## A table of mean nearest-neighbour distance, formation energy and density for crystals of three elements

The following table collects mean nearest-neighbour distance, formation energy and density for 13 crystals of three elements. These are calculated values, obtained with AM05 using SIESTA. The mean atomic mass in the table is not a result of the calculations. It follows directly from the formula.

| crystal | structure | mean nearest-neighbour distance (Å) | formation energy (eV/atom) | density (g/cm³) | mean atomic mass (u) |
|---|---|---|---|---|---|
| CoPtSi2 | Pmn2_1 | 2.32 | −0.66 | 9.800 | 77.55 |
| GaAgTe2 | I-42d | 2.69 | −0.21 | 5.828 | 108.20 |
| Li6SeC | R-3m | 2.23 | −0.17 | 2.261 | 16.58 |
| Ge4SnC | Cm | 2.28 | 0.47 | 5.499 | 70.21 |
| BaGa3Pt | I4mm | 2.71 | −0.67 | 8.385 | 108.32 |
| Ba3Ti2O7 | Fmm2 | 2.13 | −3.18 | 6.005 | 51.64 |
| Ag2AuPd | P-6m2 | 2.81 | −0.04 | 13.226 | 129.78 |
| MgZn2O3 | Cmc2_1 | 1.97 | −1.94 | 4.701 | 33.84 |
| Cu4AgS4 | P-3m1 | 2.27 | −0.13 | 5.499 | 54.48 |
| Li2HgBi | F-43m | 3.06 | −0.27 | 8.006 | 105.86 |
| ZrTi5N6 | C2/m | 2.11 | −2.03 | 5.863 | 34.55 |
| CaZnTe2 | P-31m | 3.00 | −0.79 | 5.372 | 90.16 |
| GeNi2O4 | I-42m | 1.83 | −0.83 | 4.778 | 36.29 |

If we compare the mean atomic mass with the density, we see a general tendency for a higher mean atomic mass to come with a higher density. We should not read too much into this tendency. For CaZnTe2 the mean atomic mass is 90.16 u and for Ba3Ti2O7 it is 51.64 u, so CaZnTe2 has the higher mean atomic mass. Its density, however, is lower, at 5.372 g/cm³ against 6.005 g/cm³. The volume per atom of CaZnTe2 is 27.87 Å³, while that of Ba3Ti2O7 is 14.28 Å³. Because density is mean atomic mass over volume per atom, this larger volume is what makes CaZnTe2 the less dense of the two, despite its heavier atoms. The density of Ag2AuPd, 13.226 g/cm³, is the highest in the table, while that of Li6SeC, 2.261 g/cm³, is the lowest.